## Table of volume per atom and density for crystals that contain aluminium

For 8 crystals that contain aluminium I ran PBE calculations in VASP 6.6.1. The table shows the resulting volume per atom and density. The mean atomic mass column comes straight from the chemical formula, not from the calculations.

| crystal | structure | volume per atom (Å³) | density (g/cm³) | mean atomic mass (u) |
|---|---|---|---|---|
| Al2GaAs3 | P3m1 | 23.6 | 4.1 | 58.08 |
| Al4B3P | Cmmm | 15.8 | 2.3 | 21.42 |
| ZrAl2 | P1 | 18.7 | 4.3 | 48.40 |
| AlC | zinc blende | 12.6 | 2.6 | 19.50 |
| Al3BP4 | Pmm2 | 18.4 | 2.4 | 26.96 |
| Sr2AlO | P4/mmm | 28.1 | 3.2 | 54.56 |
| Al2InN3 | Cmc2_1 | 12.2 | 4.8 | 35.13 |
| TiAl3 | I4mm | 15.9 | 3.4 | 32.20 |

I get the largest volume per atom for Sr2AlO, 28.1 Å³, and the smallest volume per atom for Al2InN3, 12.2 Å³. As a rough trend, the entries with a larger volume per atom also have a higher mean atomic mass. It doesn't hold for every pair. For Al4B3P I get a volume per atom of 15.8 Å³ and a mean atomic mass of 21.42 u, for Al2InN3 a volume per atom of 12.2 Å³ and a mean atomic mass of 35.13 u, so Al4B3P has the larger volume per atom but its mean atomic mass is lower. I find almost equal volume per atom values for ZrAl2 and Al3BP4, 18.7 Å³ and 18.4 Å³, but a clear gap in the mean atomic mass, 48.40 u against 26.96 u.